The following table gives calculated values for the density and volume per atom of 12 crystals of space group P4/mmm that contain selenium. The calculations were carried out in the unnamed code with PBE. We should point out that the mean atomic mass is simply obtained from the formula and was not calculated. PBE usually gives volumes slightly larger than measured ones, and so densities that are slightly too low.

<table>
<tr><th>crystal</th><th>density (g/cm³)</th><th>mean atomic mass (u)</th><th>volume per atom (Å³)</th></tr>
<tr><td>Bi2Se3</td><td>5.8</td><td>130.97</td><td>37.26</td></tr>
<tr><td>MgTl2Se2</td><td>6.1</td><td>118.20</td><td>32.33</td></tr>
<tr><td>Zr3SnSe</td><td>5.2</td><td>94.27</td><td>30.12</td></tr>
<tr><td>GeSn5Se6</td><td>5.8</td><td>95.00</td><td>27.03</td></tr>
<tr><td>InBiSe2</td><td>7.6</td><td>120.44</td><td>26.20</td></tr>
<tr><td>SbSe4</td><td>5.6</td><td>87.53</td><td>25.92</td></tr>
<tr><td>ZrMoSe4</td><td>5.6</td><td>83.84</td><td>25.06</td></tr>
<tr><td>TiGa3Se2</td><td>4.7</td><td>69.16</td><td>24.54</td></tr>
<tr><td>TiMoSe4</td><td>5.4</td><td>76.62</td><td>23.66</td></tr>
<tr><td>Pt3Se2</td><td>10.8</td><td>148.64</td><td>22.83</td></tr>
<tr><td>Mg3CdSe4</td><td>4.8</td><td>62.65</td><td>21.68</td></tr>
<tr><td>Be4TeSe3</td><td>4.5</td><td>50.07</td><td>18.50</td></tr>
</table>

The table suggests a connection between mean atomic mass and density. Crystals with a higher mean atomic mass usually show a higher density as well. The trend does not hold for Zr3SnSe and ZrMoSe4. Although the mean atomic mass of Zr3SnSe is higher (94.27 u compared with 83.84 u), its density of 5.2 g/cm³ is lower than the 5.6 g/cm³ of ZrMoSe4. Density is mean atomic mass over volume per atom, and both quantities matter. The atoms of Zr3SnSe are heavier than those of ZrMoSe4, but they also occupy more space, 30.12 Å³ against 25.06 Å³. This larger volume per atom is what makes Zr3SnSe the less dense of the two. Among these crystals, the density is highest for Pt3Se2 and lowest for Be4TeSe3, with values of 10.8 g/cm³ and 4.5 g/cm³ respectively.